For 15 crystals that contain oxygen, the band gap and effective electron mass listed in the table are results of calculations carried out with SIESTA 5.4.2 at the LDA+U level. All crystals were first relaxed at the PBE level, and these structures were then used throughout.

| crystal | structure | band gap (eV) | electron mass (mₑ) |
|---|---|---|---|
| MgCo7O8 | P3m1 | 0.62 | 0.202 |
| SrCaSn2O6 | P4/mmm | 0.73 | 0.162 |
| BiAsO4 | Cmcm | 1.73 | 0.479 |
| ZrSn3O8 | P2 | 1.82 | 0.287 |
| Li2GaInO4 | P-6m2 | 1.93 | 0.308 |
| K2TiWO6 | R3m | 2.12 | 1.033 |
| ZrTi3O8 | C222 | 2.49 | 0.692 |
| Ba2ZrTiO6 | Amm2 | 2.88 | 0.679 |
| Sr2ZrTiO6 | Amm2 | 2.89 | 0.729 |
| Ca2TiSnO6 | I4/m | 2.96 | 0.588 |
| ZrHf3O8 | P1 | 3.65 | 1.465 |
| Sr2HfSnO6 | I4/m | 3.66 | 0.374 |
| BaSrHf2O6 | I-42m | 3.66 | 0.598 |
| TiO2 | P3_221 | 3.71 | 1.394 |
| TiSiCO6 | P2 | 3.80 | 2.721 |

The data suggest that the effective electron mass is generally larger in crystals whose band gap is larger. One pair that goes against it is Sr2HfSnO6 and K2TiWO6. Although Sr2HfSnO6 has the larger band gap, 3.66 eV compared with 2.12 eV, its effective electron mass of 0.374 mₑ is smaller than the 1.033 mₑ of K2TiWO6. A similar band gap does not guarantee a similar effective electron mass: ZrHf3O8 and Sr2HfSnO6, with 3.65 eV and 3.66 eV, have effective electron masses of 1.465 mₑ and 0.374 mₑ.